The surface energy, electron affinity and band gap shown here were calculated for 8 films that contain oxygen with SIESTA at the LDA level.

\begin{tabular}{lrrrrr}
\hline
crystal & crystal structure & film & surface energy (J/m²) & electron affinity (eV) & band gap (eV) \\
\hline
CaSO4(001) & Cmcm & 14.0 Å & 0.57 & 1.369 & 5.826 \\
SrZrO2(11-20) & R3m & 5.5 Å & 0.77 & 1.962 & 0.196 \\
K2PdO2(010) & Immm & 7.9 Å & 0.77 & 2.004 & 0.316 \\
Ag2O(111) & Pn-3m & 10.7 Å & 0.80 & 4.817 & 0.454 \\
Ga2O3(100) & C2/m & 17.9 Å & 0.87 & 5.069 & 2.288 \\
ScInCdO4(11-20) & R3m & 3.4 Å & 1.16 & 4.123 & 2.062 \\
ZrTiO4(001) & I4\_1/a & 7.8 Å & 1.44 & 4.356 & 3.121 \\
In2O3(0001) & R-3c & 9.7 Å & 1.44 & 5.603 & 1.516 \\
\hline
\end{tabular}

Electron affinity and surface energy mostly change together, with larger electron affinities going along with higher surface energies. Ag2O(111) and ScInCdO4(11-20) go against this. Ag2O(111) has the larger electron affinity (4.817 eV against 4.123 eV), yet its surface energy, 0.80 J/m², is lower than that of ScInCdO4(11-20), 1.16 J/m². Ga2O3(100) and ZrTiO4(001) also run against the trend. The electron affinity of Ga2O3(100) is larger (5.069 eV against 4.356 eV), but the surface energy of Ga2O3(100), 0.87 J/m², is lower than the 1.44 J/m² found for ZrTiO4(001).